For 10 films with (110) faces, the table gives the surface energy and minimum direct gap. These values come from calculations with PBEsol, carried out in GPAW.

```
crystal          crystal structure    film  surface energy (J/m²)  minimum direct gap (eV)
LiInSe2(110)                 I-42d   6.3 Å                   0.45                     1.82
TiSnS4(110)                   Imma  12.5 Å                   0.33                     0.52
InP(110)               zinc blende  22.9 Å                   0.70                     0.87
MgZnSe2(110)                 I-42d   4.1 Å                   0.39                     2.73
Y2Si2O7(110)                  C2/m  16.1 Å                   1.04                     4.29
CsKSe(110)            half-Heusler   5.7 Å                   0.16                     1.81
MgSiAs2(110)                 I-42d   6.3 Å                   0.72                     0.38
RbH(110)                 rock salt  10.5 Å                   0.28                     2.31
HfTiSe4(110)              I4_1/amd  12.5 Å                   0.23                     0.80
Cs2NaInCl6(110)              Fm-3m   7.4 Å                   0.19                     3.27
```

Knowing the surface energy of a crystal in this table tells us little about its minimum direct gap. No crystal in the table exceeds Y2Si2O7(110) in surface energy, which reaches 1.04 J/m² there, and none falls below CsKSe(110), at 0.16 J/m².